## Calculated degree of spin polarisation near the Fermi level, maximum atomic spin moment and lattice parameter a of crystals of space group Pmmm that contain cobalt

The values below are calculated with PBEsol in SIESTA and cover the degree of spin polarisation near the Fermi level, maximum atomic spin moment and lattice parameter a of 11 crystals of space group Pmmm that contain cobalt.

```
crystal     degree of spin polarisation (%)  max. spin moment of an atom (μB)   a (Å)
CoNiCu2                               68.10                               1.6  2.4481
Fe2CoNi                               52.02                               2.5  2.4880
TiCoCu2                               19.57                               0.4  2.5379
MnFe2Co                               55.29                               2.5  2.7715
Al4CoNi2Ag                            11.66                               0.4  2.8995
CoNiPtRu                              10.04                               1.4  3.5418
SrCaCo2O5                             86.44                               2.1  3.5872
CoNiPdPt                              72.85                               1.9  3.5909
AlCoNiPt                              63.00                               1.3  3.6266
FeCoPdPt                              55.29                               3.1  3.6925
CoPdPtRu                               9.97                               1.6  3.7470
```

Of all crystals listed, CoPdPtRu shows the largest lattice parameter a, at 3.7470 Å, while CoNiCu2 shows the smallest, at 2.4481 Å. Knowing the lattice parameter a of a crystal here says little about its maximum atomic spin moment. Crystals that contain platinum, 5 in number, reach a mean lattice parameter a of 3.6398 Å, while the others reach 2.7887 Å.